### Elastic constant C44, Poisson's ratio, bulk modulus and elastic constant C13 of crystals that contain aluminium

This table holds the elastic constant C44, Poisson's ratio, bulk modulus and elastic constant C13 that I calculated for 10 crystals that contain aluminium. The calculations were done with PET-OMAD-S+D3(BJ) in UPET.

\begin{tabular}{lrrrr}
\hline
crystal & C44 (GPa) & Poisson's ratio & bulk modulus (GPa) & C13 (GPa) \\
\hline
ScAl2GaN4 (R3m) & 140 & 0.21 & 236.49 & 83.1 \\
YAl2InN4 (R3m) & 114 & 0.23 & 200.05 & 66.7 \\
GaAlN2 (R-3m) & 136 & 0.24 & 269.79 & 107.9 \\
AlB5P6 (P-6m2) & 12 & 0.25 & 69.58 & -2.7 \\
Al2SeS (P6\_3mc) & 13 & 0.26 & 37.56 & 14.8 \\
Al2Ga5InS8 (P3m1) & 14 & 0.26 & 41.50 & 16.0 \\
Al5AsP4 (R3m) & 36 & 0.29 & 84.13 & 47.5 \\
Al4B3As6N (R3m) & 30 & 0.31 & 95.50 & 59.9 \\
AlInO3 (R3m) & 107 & 0.31 & 198.59 & 132.6 \\
Al4Ga3As6N (R3m) & 29 & 0.36 & 78.35 & 44.0 \\
\hline
\end{tabular}

In most cases I see a higher elastic constant C44 go along with a higher bulk modulus. This does not hold for GaAlN2 and ScAl2GaN4. Although GaAlN2 has the higher bulk modulus (269.79 GPa against 236.49 GPa), its elastic constant C44 of 136 GPa is lower than that of ScAl2GaN4, 140 GPa. The 5 crystals that contain nitrogen have a mean bulk modulus of 176.04 GPa. The others have a mean of 86.27 GPa. Of all the crystals, GaAlN2 has the highest bulk modulus, at 269.79 GPa, and Al2SeS has the lowest, at 37.56 GPa.